**Molybdenum-doped crystals and their substitution energy, change in volume per atom and density of states near the Fermi level**

For 12 molybdenum-doped crystals, we calculated the substitution energy, change in volume per atom and density of states near the Fermi level with PBEsol as implemented in VASP.

```
crystal  crystal structure                                                                defect  substitution energy (eV)  change in volume (%)  DOS within 0.4 eV of the Fermi level (states/eV per atom)
Zr2V3Fe               R-3m                                            Mo-doped, cell of 24 atoms                      0.33                  −1.6                                                        1.0
NbSi2               P6_422                                            Mo-doped, cell of 27 atoms                      0.34                  −0.9                                                        0.3
Re                     hcp                                            Mo-doped, cell of 36 atoms                      0.51                   0.2                                                        0.8
TiNbCo4              F-43m                                            Mo-doped, cell of 24 atoms                      0.70                  −0.7                                                        1.5
VFeRu2             Heusler                                            Mo-doped, cell of 32 atoms                      0.92                   0.8                                                        1.0
Al2Fe6C             P4/mmm                                            Mo-doped, cell of 36 atoms                      1.03                   1.4                                                        0.9
TaNbC2               P-6m2                                            Mo-doped, cell of 32 atoms                      1.05                  −0.5                                                        0.4
TaVC2             I4_1/amd                                            Mo-doped, cell of 32 atoms                      1.22                  −0.6                                                        0.5
Ta2NbN3                 P3                                            Mo-doped, cell of 36 atoms                      1.61                  −0.3                                                        0.2
ZrHfCN                P3m1                                            Mo-doped, cell of 36 atoms                      2.03                  −1.1                                                        0.3
HfTiCN               I-4m2                                            Mo-doped, cell of 32 atoms                      2.22                   0.0                                                        0.3
Hf2CN                 R-3m  Mo-doped, −0.5% biaxial strain in the (0001) plane, cell of 32 atoms                      2.60                  −0.6                                                        0.3
```

The data give no clear sign that the change in volume per atom depends on the substitution energy. Across the table, the change in volume per atom spans from −1.6 % for Mo-doped Zr2V3Fe up to 1.4 % for Mo-doped Al2Fe6C.